What follows is a table of 8 films with (110) faces that contain silicon with their density of states near the Fermi level and net spin moment per atom. None of the values is measured. All were calculated at the r2SCAN level using the unnamed code. The crystal structures were relaxed beforehand with PBE.

| crystal | crystal structure | film | DOS within 0.2 eV of the Fermi level (states/eV per atom) | net moment per atom (μB) |
|---|---|---|---|---|
| GdScSi2(110) | Amm2 | 8.4 Å | 0.631 | 1.871 |
| Mn2CoSi(110) | F-43m | 6.0 Å | 0.562 | 2.018 |
| Nb2Ni5Mo3Si5(110) | – | 10 Å, Nb at the surface | 0.612 | 0.220 |
| CrCo2Si(110) | Heusler | 8.0 Å | 0.715 | 1.015 |
| CoSi(110) | CsCl type | 13.8 Å | 0.229 | 0.396 |
| NiMoSi(110) | half-Heusler | 9.9 Å | 0.754 | 0.386 |
| FeCoNi2Si4(110) | – | 9 Å, Fe at the surface | 0.523 | 0.330 |
| MnAlNiSi(110) | F-43m | 8.0 Å | 0.619 | 0.748 |

No crystal in the table exceeds Mn2CoSi(110) in net spin moment per atom, which reaches 2.018 μB there, and none falls below Nb2Ni5Mo3Si5(110), at 0.220 μB. Between the density of states near the Fermi level and the net spin moment per atom there is no clear relation in this table. The mean net spin moment per atom is 0.421 μB for the 4 crystals that contain nickel and 1.325 μB for all the others.